# Table of density and band gap: crystals that contain lithium

Calculated with PBE in the unnamed plane-wave code: density and band gap of 14 crystals that contain lithium. No calculation went into the mean atomic mass. It is taken from the formula.

```
crystal               density (g/cm³)  band gap (eV)  mean atomic mass (u)
LiPbN (P4_2/mmc)                 7.29          0.000                  76.0
Ca2LiAg3 (P-3m1)                 4.84          0.000                  68.5
Li2GeSe3 (Cc)                    3.67          1.581                  53.9
LiNb2BiO6 (P4/mmm)               6.32          0.000                  49.8
LiZr4CuS8 (F-43m)                3.96          0.000                  49.4
Cs2LiMoF6 (Fm-3m)                4.73          2.103                  48.3
Li4Ag4S3O (Imm2)                 3.87          1.320                  47.6
Li2BSb (Heusler)                 4.00          0.000                  36.6
Li2MgAg (Pmma)                   3.37          0.000                  36.5
LiCuS (half-Heusler)             3.94          0.852                  34.2
BaLiTiH6 (F-43m)                 2.67          0.000                  22.0
LiV2HO6 (R3)                     3.80          2.196                  20.6
LiSiNO (Pca2_1)                  2.69          5.296                  16.3
LiF (rock salt)                  2.56          8.829                  13.0
```

Of all entries, LiPbN shows the highest density (7.29 g/cm³) and LiF the lowest (2.56 g/cm³). Sorting by mean atomic mass brings out a trend. A higher mean atomic mass generally means a higher density. Li2GeSe3 and Li2BSb go against this. Li2GeSe3 has the higher mean atomic mass (53.9 u against 36.6 u), yet its density is lower: 3.67 g/cm³ against 4.00 g/cm³. The heavier atoms of Li2GeSe3 would raise its density, but they take up more room: 24.385 Å³ per atom, versus 15.188 Å³ for Li2BSb. Since density is mean atomic mass over volume per atom, this is what makes Li2GeSe3 the less dense crystal. PBE usually gives volumes slightly larger than measured, and so densities slightly too low. Such calculations leave open whether all of these crystals can be made. Some of them exist only on paper.